My calculations with LDA in the unnamed code gave the density, volume per atom and formation energy of the 10 crystals of three elements shown in the table. The mean atomic mass follows from the formula of each crystal and was not obtained from the calculations.

| crystal | density (g/cm³) | volume per atom (Å³) | formation energy (eV/atom) | mean atomic mass (u) |
|---|---|---|---|---|
| Li8TiO6 (P6_3cm) | 2.463 | 8.961 | −2.428 | 13.29 |
| VNi4Mo (Pmmn) | 9.505 | 11.113 | −0.213 | 63.61 |
| YTiO3 (R3c) | 5.404 | 11.356 | −3.558 | 36.95 |
| CuRhF8 (Imm2) | 4.617 | 11.452 | −1.463 | 31.84 |
| CoNi3Si8 (I4/mmm) | 5.082 | 12.517 | −0.539 | 38.31 |
| Zr5Si2C3 (R-3m) | 6.090 | 14.952 | −0.885 | 54.83 |
| CuGeAs (half-Heusler) | 6.957 | 16.796 | 0.094 | 70.37 |
| HfWS4 (Pmma) | 7.329 | 18.525 | −1.157 | 81.76 |
| MgGa2As2 (Cmmm) | 5.329 | 19.543 | 0.097 | 62.72 |
| In8SeS5 (P2/m) | 5.660 | 24.262 | −0.486 | 82.70 |

- As far as I can see, the volume per atom tends to be larger where the mean atomic mass is higher, with some exceptions.
- An example that breaks the pattern is VNi4Mo compared with CoNi3Si8. Its mean atomic mass (63.61 u) is higher than that of CoNi3Si8 (38.31 u), and still its volume per atom (11.113 Å³) is smaller than the 12.517 Å³ of CoNi3Si8.
- Of all the crystals in the table, In8SeS5 has the largest volume per atom (24.262 Å³) and Li8TiO6 the smallest (8.961 Å³).